Below are 9 crystals of space group R-3 that contain sulfur. We calculated their formation energy, density and minimum direct gap with PBEsol, using VASP 6.6.1. The mean atomic mass is taken from the formula. It is not a result of the calculations.

\begin{tabular}{lrrrr}
\hline
crystal & formation energy (eV/atom) & density (g/cm³) & mean atomic mass (u) & minimum direct gap (eV) \\
\hline
AgAsS2 & -0.126 & 5.0 & 62 & 1.211 \\
AgPS2 & -0.147 & 4.2 & 51 & 1.652 \\
AgSbS2 & -0.179 & 5.6 & 73 & 0.784 \\
MgGeS3 & -0.689 & 3.4 & 39 & 1.046 \\
Na6InAuS4 & -0.735 & 3.2 & 48 & 1.039 \\
ScInB2S6 & -0.766 & 3.3 & 37 & 1.622 \\
ScCu3S3 & -0.854 & 5.0 & 47 & 1.117 \\
LuScB2S6 & -1.117 & 3.7 & 43 & 1.963 \\
YScB2S6 & -1.139 & 2.9 & 35 & 1.951 \\
\hline
\end{tabular}

Crystals with a higher mean atomic mass tend to have a higher formation energy as well. The trend is not strict. For ScCu3S3 the mean atomic mass is 47 u, for MgGeS3 it is 39 u. So ScCu3S3 has the higher mean atomic mass. But the formation energy of ScCu3S3 (−0.854 eV/atom) is lower than that of MgGeS3 (−0.689 eV/atom).

LuScB2S6 and ScInB2S6 are also an exception. LuScB2S6 has the higher mean atomic mass (43 u against 37 u). But its formation energy is lower: −1.117 eV/atom against −0.766 eV/atom. Going down a group gives this series: AgPS2 −0.147 eV/atom, AgAsS2 −0.126 eV/atom, AgSbS2 −0.179 eV/atom. The formation energy shows no steady rise or fall.